## Calculated Young's modulus, lattice parameter a, density and bulk modulus for crystals with the Heusler structure

The Young's modulus, lattice parameter a, density and bulk modulus given here for 10 crystals with the Heusler structure were obtained by calculation, using PET-OMAD-S as implemented in UPET.

\begin{tabular}{lrrrr}
\hline
crystal & Young's modulus (GPa) & a (Å) & density (g/cm³) & bulk modulus (GPa) \\
\hline
TaCuRu2 & 199.03 & 6.065 & 13.30 & 240.39 \\
TiAlPd2 & 108.67 & 6.178 & 8.10 & 158.34 \\
LiAlCu2 & 103.76 & 5.815 & 5.44 & 90.69 \\
LiCu2Ge & 99.20 & 5.804 & 7.02 & 98.37 \\
TiTaMo2 & 97.19 & 6.328 & 11.03 & 186.34 \\
ZrCdAg2 & 94.30 & 6.654 & 9.45 & 109.13 \\
LiGa2Ir & 93.43 & 6.012 & 10.35 & 127.73 \\
HfZnAu2 & 66.78 & 6.492 & 15.49 & 148.33 \\
LiHfPd2 & 50.86 & 6.295 & 10.61 & 126.11 \\
LaMg2Ag & 19.85 & 7.231 & 5.19 & 42.89 \\
\hline
\end{tabular}

TaCuRu2 has the highest bulk modulus in this set, 240.39 GPa, while LaMg2Ag has the lowest, 42.89 GPa. As a general tendency, the density is higher where the bulk modulus is higher. Not every pair follows the trend. TiAlPd2, whose bulk modulus is higher than that of LiHfPd2 (158.34 GPa versus 126.11 GPa), has a density of 8.10 g/cm³, which is lower than the 10.61 g/cm³ found for LiHfPd2.